Crystals that contain palladium: net spin moment per atom and degree of spin polarisation near the Fermi level

The table below lists net spin moment per atom and degree of spin polarisation near the Fermi level for 6 crystals that contain palladium, calculated with PBEsol in Quantum ESPRESSO 7.5. Structural relaxation was done beforehand with PBE. The mean atomic masses were worked out from the formulas alone.

```
crystal	structure	net moment per atom (μB)	degree of spin polarisation (%)	mean atomic mass (u)
MnCoPd3Pt3	Pmm2	0.96	39.11	127
FeNiPdPt	Cmmm	1.07	52.79	104
VPd3	I4/mmm	0.23	66.86	93
Co7Pd3	P3m1	1.35	66.88	73
NiPd	P3m1	0.53	74.10	83
Ni3Pd2	R-3m	0.55	77.76	78
```

In most pairs of crystals, the one with the higher degree of spin polarisation near the Fermi level has the lower mean atomic mass. Compare NiPd and Co7Pd3: degree of spin polarisation near the Fermi level 74.10 % and 66.88 %, mean atomic mass 83 u and 73 u. Here the crystal with the higher degree of spin polarisation near the Fermi level has the higher mean atomic mass, against the trend. The degree of spin polarisation near the Fermi level is highest for Ni3Pd2, with 77.76 %, and lowest for MnCoPd3Pt3, with 39.11 %.